The table below lists the effective hole mass and effective electron mass of 7 crystals of space group C2, calculated with PBE in VASP.

| crystal | hole mass (mₑ) | electron mass (mₑ) |
|---|---|---|
| Rb3KPd6Te8 | 0.74 | 0.5 |
| Mg2Te3C2O3 | 0.35 | 0.4 |
| YAl4GaN6 | 0.56 | 0.3 |
| Pb4Te2SeS | 0.16 | 0.2 |
| K6TaNbS16 | 1.76 | 1.1 |
| YSc2Al2GaN6 | 0.44 | 0.4 |
| RbK3Pd6Te8 | 0.71 | 0.5 |

If you compare the effective electron mass and the effective hole mass column, you will see that a larger effective electron mass mostly goes with a larger effective hole mass. Not every pair fits. Take Mg2Te3C2O3 (effective electron mass 0.4 mₑ, effective hole mass 0.35 mₑ) and YAl4GaN6 (effective electron mass 0.3 mₑ, effective hole mass 0.56 mₑ): Mg2Te3C2O3 has the larger effective electron mass, yet its effective hole mass is smaller. The effective electron mass ranges from 0.2 mₑ for Pb4Te2SeS to 1.1 mₑ for K6TaNbS16. Averaged over the 3 crystals that contain potassium, the effective electron mass comes to 0.7 mₑ. The other crystals average 0.3 mₑ.